### The volumes per atom of crystals that contain tellurium

Calculations with AM05 in VASP gave the volumes per atom of 9 crystals that contain tellurium. These values are collected in the table. The mean atomic mass is not a calculated result. It follows from the formula.

| crystal | volume per atom (Å³) | mean atomic mass (u) |
|---|---|---|
| PbTe (rock salt) | 33.81 | 167 |
| PtTeSe (P3m1) | 21.98 | 134 |
| LaSbTe (P4/nmm) | 30.12 | 129 |
| CdTe (zinc blende) | 34.71 | 120 |
| MoTe2 (P6_3/mmc) | 25.45 | 117 |
| ZrGeTe (P4/nmm) | 20.99 | 97 |
| ScTe (NiAs type) | 24.78 | 86 |
| MgTe (wurtzite) | 33.82 | 76 |
| BeTe (zinc blende) | 22.23 | 68 |

Here the volume per atom does not follow the mean atomic mass in any clear pattern. The volume per atom is largest for CdTe and smallest for ZrGeTe. The values are 34.71 Å³ and 20.99 Å³.